**Worked example: basal-plane Drude plasma energy, c-axis phonon-limited resistivity at 300 K and basal-plane product of resistivity and mean free path of crystals that contain nickel**

Here we look at 6 crystals that contain nickel. Their basal-plane Drude plasma energy, c-axis phonon-limited resistivity at 300 K and basal-plane product of resistivity and mean free path were calculated with PBEsol, using the unnamed plane-wave code, and are collected in the table.

\begin{tabular}{lrrrr}
\hline
crystal & structure & basal-plane Drude plasma energy (eV) & c-axis phonon-limited resistivity at 300 K (μΩ cm) & basal-plane product of resistivity and mean free path (×10⁻¹⁶ Ω m²) \\
\hline
NbNi2Si2 & I4/mmm & 3.21 & 20.6 & 16.2 \\
TaNi2Si2 & I4/mmm & 3.68 & 20.8 & 14.6 \\
ZrNi2Si2 & I4/mmm & 4.60 & 8.7 & 11.5 \\
HfNi2Si2 & I4/mmm & 4.69 & 8.5 & 11.8 \\
TaNi & P4/nmm & 5.22 & 19.5 & 9.1 \\
Al3Ni2Rh & P4/mmm & 5.77 & 8.4 & 10.0 \\
\hline
\end{tabular}

Crystals with a higher c-axis phonon-limited resistivity at 300 K mostly have a lower basal-plane Drude plasma energy. Not every pair follows this. Although TaNi2Si2 has a higher c-axis phonon-limited resistivity at 300 K than NbNi2Si2 (20.8 μΩ cm against 20.6 μΩ cm), its basal-plane Drude plasma energy is higher (3.68 eV against 3.21 eV). The highest c-axis phonon-limited resistivity at 300 K in the table is that of TaNi2Si2, at 20.8 μΩ cm. At the other end stands Al3Ni2Rh, with 8.4 μΩ cm.